Computed density of states near the Fermi level, distance to the site's neighbours and change in volume per atom for a set of point defects in crystals that contain tin

For each of the 9 point defects in crystals that contain tin below, the density of states near the Fermi level, distance to the site's neighbours and change in volume per atom were calculated with PBEsol, using VASP.

```json
[
  {"crystal": "Au2PdSn3", "crystal structure": "R-3c", "defect": "Ag-doped, cell of 24 atoms", "DOS within 0.4 eV of the Fermi level (states/eV per atom)": 0.358, "mean distance to neighbours (Å)": 2.8504, "change in volume (%)": 1.3},
  {"crystal": "CdAuSn2", "crystal structure": "P-3m1", "defect": "In-doped, cell of 36 atoms", "DOS within 0.4 eV of the Fermi level (states/eV per atom)": 0.359, "mean distance to neighbours (Å)": 3.0369, "change in volume (%)": 0.6},
  {"crystal": "Ge5Sn7", "crystal structure": "Pmm2", "defect": "10% As", "DOS within 0.4 eV of the Fermi level (states/eV per atom)": 0.140, "mean distance to neighbours (Å)": 2.6391, "change in volume (%)": 0.6},
  {"crystal": "Si4Ge3Sn", "crystal structure": "P3m1", "defect": "In-doped, cell of 32 atoms", "DOS within 0.4 eV of the Fermi level (states/eV per atom)": 0.096, "mean distance to neighbours (Å)": 2.5230, "change in volume (%)": -0.2},
  {"crystal": "Cu3Sn", "crystal structure": "P6_3/mmc", "defect": "25% Pb", "DOS within 0.4 eV of the Fermi level (states/eV per atom)": 0.285, "mean distance to neighbours (Å)": 2.7725, "change in volume (%)": 1.9},
  {"crystal": "Ag3Au3Sn2", "crystal structure": "P-6m2", "defect": "Bi-doped, cell of 24 atoms", "DOS within 0.4 eV of the Fermi level (states/eV per atom)": 0.279, "mean distance to neighbours (Å)": 3.0396, "change in volume (%)": 1.5},
  {"crystal": "Si2Sn", "crystal structure": "P3m1", "defect": "Sb-doped, cell of 36 atoms", "DOS within 0.4 eV of the Fermi level (states/eV per atom)": 0.190, "mean distance to neighbours (Å)": 2.5948, "change in volume (%)": 0.1},
  {"crystal": "AuSn", "crystal structure": "NiAs type", "defect": "12.5% Al", "DOS within 0.4 eV of the Fermi level (states/eV per atom)": 0.341, "mean distance to neighbours (Å)": 2.6836, "change in volume (%)": -2.5},
  {"crystal": "CuAuSn2", "crystal structure": "P3m1", "defect": "5.56% Pb", "DOS within 0.4 eV of the Fermi level (states/eV per atom)": 0.324, "mean distance to neighbours (Å)": 2.8415, "change in volume (%)": 0.5}
]
```

The density of states near the Fermi level and the distance to the site's neighbours tend to go up and down together across the table. Compare Bi-doped Ag3Au3Sn2 and AuSn with 12.5% Al: the distance to the site's neighbours is larger for Bi-doped Ag3Au3Sn2 (3.0396 Å as opposed to 2.6836 Å), yet the density of states near the Fermi level of Bi-doped Ag3Au3Sn2 is lower, at 0.279 states/eV per atom against 0.341 states/eV per atom. The 5 crystals that contain gold have a mean density of states near the Fermi level of 0.332 states/eV per atom. For the remainder the mean is 0.178 states/eV per atom.